Results for crystals of the NiAs type: Fermi velocity and lattice parameter a

Below are 9 crystals of the NiAs type. For each, the Fermi velocity and lattice parameter a were calculated with PBE, using Quantum ESPRESSO.

\begin{tabular}{lrr}
\hline
crystal & mean Fermi velocity (×10⁵ m/s) & a (Å) \\
\hline
PdGe & 8.30 & 3.702 \\
GaPb & 9.62 & 4.876 \\
MoAs & 5.03 & 3.347 \\
HfSi & 4.77 & 3.741 \\
MoC & 3.56 & 2.912 \\
ZrGe & 3.94 & 3.811 \\
ZnAu & 10.53 & 4.027 \\
AsTe & 8.44 & 4.015 \\
InBi & 7.81 & 4.373 \\
\hline
\end{tabular}

The Fermi velocity and the lattice parameter a tend to rise together. Where the Fermi velocity is higher, the lattice parameter a is mostly larger too. Not every pair follows this. PdGe has a Fermi velocity of 8.30 ×10⁵ m/s, and ZrGe one of 3.94 ×10⁵ m/s. The lattice parameter a of PdGe is smaller, however, at 3.702 Å compared with 3.811 Å.

The same holds for AsTe and InBi. The Fermi velocity of AsTe is 8.44 ×10⁵ m/s, and that of InBi is 7.81 ×10⁵ m/s. Thus AsTe has the higher Fermi velocity. Its lattice parameter a of 4.015 Å is nevertheless smaller than the 4.373 Å of InBi. At the top of the range lies GaPb, with a lattice parameter a of 4.876 Å. At the bottom lies MoC, with 2.912 Å.